**Crystals that contain gallium compared by band gaps**

Using HSE06 in the unnamed code, we computed the band gaps of 15 crystals that contain gallium. The table summarizes what came out. Structural relaxation was done separately, with PBEsol, ahead of the calculations reported here. Do not count the mean atomic mass among the computed results. It is fixed by the formula.

| crystal | mean atomic mass (u) | band gap (eV) |
|---|---|---|
| AlGa2BAs2N2 (Pm) | 44.4 | 0.0 |
| Sc2GaCo (P4/mmm) | 54.6 | 0.0 |
| GaRu3Ge2 (P6/mmm) | 86.4 | 0.0 |
| Ba4AlGa3Si4H4 (P3m1) | 56.4 | 0.9 |
| Al2GaIn2As5 (R3m) | 72.8 | 1.0 |
| AlGaSbAs (Cm) | 73.3 | 1.1 |
| Al2GaSb3 (P3m1) | 81.5 | 1.3 |
| AlGaIn4N6 (P3m1) | 53.3 | 1.3 |
| GaIn4P5 (R3m) | 68.4 | 1.3 |
| Sc3AlGa2N6 (C2/m) | 32.1 | 1.5 |
| AlGa2In2N5 (I-4m2) | 46.6 | 2.0 |
| Sc4GaInN6 (Pm) | 37.4 | 2.2 |
| ScGa2N3 (Imm2) | 37.7 | 3.7 |
| Al4GaN5 (R3m) | 24.8 | 4.1 |
| AlGaO3 (R-3) | 28.9 | 5.9 |

Sorting by band gap and by mean atomic mass gives broadly opposite orders, since crystals with a larger band gap tend to have a lower mean atomic mass. A counterexample: Al2GaSb3 (band gap 1.3 eV, mean atomic mass 81.5 u) and AlGa2BAs2N2 (band gap 0.0 eV, mean atomic mass 44.4 u). The band gap of Al2GaSb3 is larger, yet its mean atomic mass is higher.